Computed values of band gaps for crystals that contain tellurium

For 8 crystals that contain tellurium, the band gaps were calculated with PBEsol using VASP. The results are collected in the following table. The column for mean atomic mass requires no calculation of the kind described above. It is determined by the formula.

| crystal | structure | band gap (eV) | mean atomic mass (u) |
|---|---|---|---|
| GeSb4Te4 | P-3m1 | 0.04 | 119 |
| GeSb2Te4 | I-4m2 | 0.00 | 118 |
| PtTe | NiAs type | 0.00 | 161 |
| HgTe | P3_221 | 0.34 | 164 |
| SnTe | I4/mmm | 0.23 | 123 |
| Ge2Sb2Te5 | R-3m | 0.08 | 114 |
| PtTe2 | CdI2 type | 0.00 | 150 |
| WTe | rock salt | 0.00 | 156 |

For these crystals, knowing the band gap gives little indication of the mean atomic mass.